Below are the defect formation energy and density of states near the Fermi level of 8 titanium vacancies. The values come from r2SCAN calculations done in VASP 6.6.1, not from measurement.

```
crystal      crystal structure                                                      defect  defect formation energy (eV)  DOS within 0.4 eV of the Fermi level (states/eV per atom)
Ti4Al2WC3                  R3m                  Ti vacancy (site 1 of 4), cell of 39 atoms                         6.413                                                        0.3
TiZn3AgP4                P-43m                                Ti vacancy, cell of 35 atoms                         5.084                                                        0.5
Ti7TaC4                    R3m                  Ti vacancy (site 3 of 3), cell of 23 atoms                         4.577                                                        0.6
Ti4Ni3IrSi4                 Pm  Ti vacancy (next to 2 Ir, 4 Ni and 5 Si), cell of 23 atoms                         3.810                                                        0.7
Ti6CN5                    C2/m                  Ti vacancy (next to 6 N), cell of 23 atoms                         3.594                                                        0.3
Zr2Ti3N5                  R-3m                  Ti vacancy (site 1 of 2), cell of 39 atoms                         3.478                                                        0.3
LuTiSi                  P4/nmm                                Ti vacancy, cell of 23 atoms                         2.661                                                        0.9
ZrHfTi2N4                I-4m2                  Ti vacancy (site 2 of 2), cell of 31 atoms                         2.373                                                        0.4
```

We see no clear connection between the defect formation energy and the density of states near the Fermi level among these crystals. Averaged over the 3 crystals that contain nitrogen, the density of states near the Fermi level is 0.3 states/eV per atom. For the rest it is 0.6 states/eV per atom.

The defects are neutral, and their energies are for atoms exchanged with the pure elements.